The table lists 10 point defects in crystals that contain gallium. For each, it gives the distance to the site's neighbours and change in volume per atom. All values were calculated with PET-OMAD-S in UPET.

```
crystal     crystal structure                                            defect  mean distance to neighbours (Å)  change in volume (%)
Ta2Ga3                   P4/m                        Hg-doped, cell of 30 atoms                             2.88                  0.86
Ti2GaN               P6_3/mmc                        Al-doped, cell of 32 atoms                             2.87                  0.22
AlGaIn2Sb4              P-42m                                          12.5% Mg                             2.77                 -0.25
AlGaBi2                  P3m1  11.1% Si, +2% biaxial strain in the (0001) plane                             2.75                 -0.08
GaIn2Sb3                 P3m1                                          8.33% Si                             2.61                 -1.24
Ga4AsP3                 P-43m                        Sb-doped, cell of 32 atoms                             2.56                  1.46
AlGaSbAs                 P3m1                        Zn-doped, cell of 48 atoms                             2.54                 -0.26
Ga5BiAs4                 Imm2                         P-doped, cell of 30 atoms                             2.39                 -0.89
Ga2AsP                  P-4m2     25% Si, +1% biaxial strain in the (001) plane                             2.34                 -1.44
AlGa3P4                    Cm                         N-doped, cell of 32 atoms                             2.02                 -3.65
```

The distance to the site's neighbours and the change in volume per atom tend to rise together. A larger distance to the site's neighbours usually comes with a larger change in volume per atom. Some crystals may not follow. Not every pair fits. AlGaIn2Sb4 with 12.5% Mg has the larger distance to the site's neighbours, 2.77 Å compared with 2.56 Å for Sb-doped Ga4AsP3. Its change in volume per atom, -0.25 %, is smaller than the 1.46 % of Sb-doped Ga4AsP3. The same kind of exception appears with GaIn2Sb3 with 8.33% Si and Zn-doped AlGaSbAs. GaIn2Sb3 with 8.33% Si has the larger distance to the site's neighbours of the two. It has 2.61 Å, and Zn-doped AlGaSbAs has 2.54 Å. The change in volume per atom of GaIn2Sb3 with 8.33% Si is nonetheless smaller. GaIn2Sb3 with 8.33% Si has -1.24 %, and Zn-doped AlGaSbAs has -0.26 %.